Calculated band gaps: crystals of space group Pmn2_1 that contain arsenic

Here 8 crystals of space group Pmn2_1 that contain arsenic are listed with band gaps. These values were calculated in CP2K with PBE. Before these calculations, all structures were relaxed with PBEsol. The mean atomic mass is taken from the formula, not from the calculations.

```
crystal	band gap (eV)	mean atomic mass (u)
InPt2As	0.00	145
FeCoAs2	0.00	66
GaAlAs2	1.06	62
Ga2AsP	0.89	61
InBAsP	0.20	58
Co2AsP	0.00	56
FeAsCl	0.40	55
Cr2AsP	0.00	52
```

The band gap does not follow the mean atomic mass in any clear way here.